We calculated the defect formation energy and density of states near the Fermi level for 7 point defects in crystals that contain lanthanum using PBEsol in CP2K 2026.2, and the results are gathered in the table.

| crystal | crystal structure | defect | defect formation energy (eV) | DOS within 0.4 eV of the Fermi level (states/eV per atom) |
|---|---|---|---|---|
| LaHg2 | P6/mmm | Hg vacancy, cell of 35 atoms | 1.4 | 0.699 |
| LaPd2Sb2 | P4/nmm | Sb vacancy (4-fold site), cell of 29 atoms | 1.1 | 0.422 |
| LaScIr4 | F-43m | La vacancy, cell of 23 atoms | 3.3 | 0.825 |
| LaCu2 | P6/mmm | La vacancy, cell of 35 atoms | 3.5 | 0.625 |
| LaYB4C4 | P4/m | La-on-Y antisite, cell of 40 atoms | 0.3 | 0.177 |
| La2Al3Si | P-6m2 | C interstitial, cell of 25 atoms | 1.4 | 0.424 |
| LaMg7 | P4/mmm | Mg vacancy (site 2 of 4), +2% biaxial strain in the (001) plane, cell of 63 atoms | 1.9 | 0.498 |

The density of states near the Fermi level spans a range from 0.177 states/eV per atom for the La-on-Y antisite in LaYB4C4 up to 0.825 states/eV per atom for the La vacancy in LaScIr4, which mark the lowest and highest values in the set. By and large, the density of states near the Fermi level and the defect formation energy rise together here: where the density of states near the Fermi level is higher, the defect formation energy is usually higher too. The Hg vacancy in LaHg2 runs against this trend. Its density of states near the Fermi level is higher than that of the Mg vacancy in LaMg7 (0.699 states/eV per atom against 0.498 states/eV per atom), yet its defect formation energy is lower (1.4 eV against 1.9 eV). For the defect energies, the defects are neutral and the reference for exchanged atoms is the pure elements.